## Crystals of three elements: shear modulus and mean nearest-neighbour distance

Using UPET, the shear modulus and mean nearest-neighbour distance were calculated at the PET-OMat-S level for 9 crystals of three elements, and the values are summarised in the following table.

| crystal | structure | shear modulus (GPa) | mean nearest-neighbour distance (Å) |
|---|---|---|---|
| Hf3TiN2 | Cc | 110.4 | 2.18 |
| GeSn5C4 | Imm2 | 61.2 | 2.26 |
| Zr3CN2 | P6_3/mmc | 140.7 | 2.30 |
| NiCuSi2 | Pmn2_1 | 38.8 | 2.33 |
| Co4RuSi10 | I4/mmm | 66.5 | 2.33 |
| Ru2MoSi6 | Immm | 65.9 | 2.51 |
| ZrGaAu | half-Heusler | 48.0 | 2.73 |
| InCu4Bi | F-43m | 19.3 | 2.74 |
| LaNiAg | P-62m | 23.1 | 2.82 |

At 140.7 GPa, the shear modulus of Zr3CN2 is the highest in the set. The lowest value, 19.3 GPa, belongs to InCu4Bi. In general, the shear modulus tends to be lower where the mean nearest-neighbour distance is larger. The comparison of Co4RuSi10 with GeSn5C4 runs counter to this trend. Although Co4RuSi10 has the larger mean nearest-neighbour distance of the two (2.33 Å against 2.26 Å), its shear modulus is higher (66.5 GPa against 61.2 GPa).